# Maximum shift of a host atom and outward shift of the neighbours across titanium vacancies

For 13 titanium vacancies, maximum shift of a host atom and outward shift of the neighbours were calculated with PBE in VASP 6.6.1 and are tabulated below.

| crystal | crystal structure | defect | max. shift of a host atom (Å) | mean outward shift of neighbours (Å) |
|---|---|---|---|---|
| KLaTi2O6 | Amm2 | Ti vacancy (site 2 of 2), cell of 29 atoms | 0.33 | 0.1 |
| HfTiS4 | Pc | Ti vacancy, cell of 23 atoms | 0.87 | 0.2 |
| Ti2MnNiO6 | R3 | Ti vacancy (3-fold site), cell of 39 atoms | 0.28 | 0.3 |
| Ti4Al2CN | P-3m1 | Ti vacancy (next to 3 N), cell of 31 atoms | 0.09 | 0.1 |
| HfTiO4 | I-4m2 | Ti vacancy, cell of 29 atoms | 0.38 | 0.2 |
| TiAlC2 | R-3m | Ti vacancy, cell of 27 atoms | 0.11 | 0.1 |
| NaTiO2 | R-3m | Ti vacancy, cell of 27 atoms | 0.22 | 0.2 |
| HfTiN2 | Cm | Ti vacancy (site 1 of 3), cell of 23 atoms | 0.11 | 0.1 |
| TiSe2 | – | Ti vacancy, sheet, cell of 35 atoms | 0.08 | 0.1 |
| Ba2ZrTiO6 | Fm-3m | Ti vacancy, cell of 39 atoms | 0.13 | 0.1 |
| Ti2NbCN2 | P3m1 | Ti vacancy (next to 6 N), cell of 23 atoms | 0.09 | 0.1 |
| ZrTiO4 | Pmc2_1 | Ti vacancy, cell of 23 atoms | 1.14 | 0.4 |
| LiTi2O4 | spinel | Ti vacancy, cell of 27 atoms | 0.26 | 0.2 |

- The Ti vacancy in ZrTiO4 has the largest maximum shift of a host atom (1.14 Å), the Ti vacancy in TiSe2 the smallest (0.08 Å).
- Where the maximum shift of a host atom is larger, the outward shift of the neighbours is usually larger too.
- The trend does not hold for the Ti vacancy in KLaTi2O6 and the Ti vacancy in NaTiO2: with a larger maximum shift of a host atom (0.33 Å against 0.22 Å), the Ti vacancy in KLaTi2O6 has a smaller outward shift of the neighbours (0.1 Å against 0.2 Å).
- A mean maximum shift of a host atom of 0.10 Å holds for the 3 crystals that contain carbon, compared with 0.38 Å for the others.